The table below lists the volume per atom and density of 19 crystals of three elements, calculated with SevenNet-0 in SevenNet 0.13.0. Unlike the other columns, the mean atomic mass is not computed but simply read off from the formula.

```
crystal      structure  mean atomic mass (u)  volume per atom (Å³)  density (g/cm³)
MnHO2           Pmn2_1                 21.99                   8.9            4.107
Sc2AlN3         I4/mmm                 26.49                  10.6            4.162
LiTi3O4           Cmmm                 26.82                   9.3            4.765
Na8HfO6            R-3                 30.56                  13.1            3.863
SiGe5N8           R-3m                 35.95                  10.0            5.997
CoNiSi4           Imma                 38.33                  13.1            4.859
MgNi3C           Pm-3m                 42.48                  11.1            6.371
Cd2SiO4           Imma                 45.27                  12.4            6.080
HfTiO4          I4_1md                 48.39                  11.7            6.854
ZrHfO4        P2_12_12                 55.62                  12.7            7.275
MgHgO2            R-3m                 64.22                  13.9            7.656
SrAg2Si2        I4/mmm                 71.91                  20.7            5.782
Nb4NiSi         P4/mcc                 76.40                  16.2            7.828
Lu2SO2           P-3m1                 82.80                  15.4            8.943
Cd2SeS          Pmn2_1                 83.96                  28.0            4.974
NiRhMo6           Pm-3                 92.16                  15.3           10.018
MnRhSb    half-Heusler                 93.20                  19.0            8.158
HfTa5N6           C2/m                 97.27                  11.0           14.661
Fe2PdPt         I4/mmm                103.30                  13.8           12.409
```

Of all the crystals listed, Cd2SeS comes out with the largest volume per atom (28.0 Å³), while MnHO2 has the smallest (8.9 Å³). The volume per atom mostly rises along with the mean atomic mass. HfTa5N6 does not fit this tendency. Its mean atomic mass is higher than that of MgHgO2 (97.27 u against 64.22 u), yet its volume per atom is smaller (11.0 Å³ against 13.9 Å³). Lu2SO2 and Cd2SeS have nearly the same mean atomic mass (82.80 u and 83.96 u) but clearly different volumes per atom (15.4 Å³ and 28.0 Å³). On average, the volume per atom comes to 10.5 Å³ for the 3 crystals that contain nitrogen and to 14.7 Å³ for the remaining ones.